Below are 7 point defects in crystals that contain aluminium with their distance to the site's neighbours, substitution energy and density of states near the Fermi level. All values were calculated with PBEsol using VASP.

| crystal | crystal structure | defect | mean distance to neighbours (Å) | substitution energy (eV) | DOS within 0.4 eV of the Fermi level (states/eV per atom) |
|---|---|---|---|---|---|
| HfAl3 | I4/mmm | Ti-doped, cell of 32 atoms | 2.839 | 0.06 | 0.283 |
| TiTa3Al2C2 | P3m1 | Ge-doped, cell of 32 atoms | 2.367 | 5.17 | 0.375 |
| Al2Cu | Immm | B-doped, cell of 27 atoms | 2.741 | 1.26 | 0.319 |
| TaNbAl6 | C2/m | Sn-doped, cell of 24 atoms | 2.882 | 0.98 | 0.205 |
| NbAl3 | I4/mmm | Zr-doped, cell of 36 atoms | 2.845 | -0.05 | 0.191 |
| Al2GaInSb4 | P222 | Cd-doped, cell of 32 atoms | 3.111 | -0.11 | 0.373 |
| Al2Pt | I4/mmm | Cu-doped, +1% biaxial strain in the (001) plane, cell of 24 atoms | 2.516 | 2.13 | 0.391 |

Ge-doped TiTa3Al2C2 comes out on top for substitution energy with 5.17 eV, while Cd-doped Al2GaInSb4 sits at the bottom with -0.11 eV. In most cases, the crystals with a higher substitution energy show a smaller distance to the site's neighbours. Compare Sn-doped TaNbAl6 with Ti-doped HfAl3. Although the substitution energy of Sn-doped TaNbAl6 is higher (0.98 eV against 0.06 eV), its distance to the site's neighbours is larger, at 2.882 Å against 2.839 Å. Each defect is neutral, and its energy assumes atoms are exchanged with the pure elements.